The table below lists the mean nearest-neighbour distance and net spin moment per atom of 7 crystals of space group P4/nmm that contain tellurium, all calculated with PBEsol in VASP 6.6.1.

| crystal | mean nearest-neighbour distance (Å) | net moment per atom (μB) |
|---|---|---|
| SmBiTe | 3.1670 | 1.81 |
| TbTe2 | 3.1402 | 1.94 |
| PrSbTe | 3.1196 | 0.64 |
| SmSbTe | 3.1082 | 1.78 |
| PrTaTe | 2.9538 | 0.75 |
| SmPTe | 2.9406 | 1.76 |
| VCuTeO | 2.3077 | 0.52 |

On the whole, a larger net spin moment per atom goes with a larger mean nearest-neighbour distance in this table. Not every pair follows this. Although SmPTe has a larger net spin moment per atom than PrSbTe (1.76 μB against 0.64 μB), its mean nearest-neighbour distance is smaller (2.9406 Å against 3.1196 Å). The largest mean nearest-neighbour distance in the table is that of SmBiTe, at 3.1670 Å. At the other end stands VCuTeO, with 2.3077 Å.